How crystals that contain zinc differ in shear modulus, density, elastic constant C11 and elastic constant C44

For 6 crystals that contain zinc, the shear modulus, density, elastic constant C11 and elastic constant C44 shown below come from calculations with LDA, run in CP2K 2026.2.

| crystal | structure | shear modulus (GPa) | density (g/cm³) | C11 (GPa) | C44 (GPa) |
|---|---|---|---|---|---|
| ZnGeN2 | R-3m | 106.31 | 7.464 | 467 | 55.5 |
| TiZn3 | Cu3Au type | 53.67 | 7.309 | 161 | 89.6 |
| ZnCdSeS | R3m | 23.70 | 5.238 | 103 | 20.5 |
| ZnTe | wurtzite | 25.78 | 5.859 | 92 | 21.2 |
| Zn2Ge | antifluorite | 13.25 | 6.679 | 89 | 18.2 |
| ZnCdTeSe | P3m1 | 20.42 | 5.819 | 84 | 16.4 |

As a rule, elastic constant C44 and density rise together in this table. The tendency has exceptions, among them TiZn3 and ZnGeN2. Although the elastic constant C44 of TiZn3 is higher, at 89.6 GPa against 55.5 GPa, its density is lower: 7.309 g/cm³ against 7.464 g/cm³. Looking at density alone, ZnGeN2 leads with 7.464 g/cm³, and ZnCdSeS trails with 5.238 g/cm³. As a rule, LDA gives volumes a little smaller than measured, and densities correspondingly a little too high.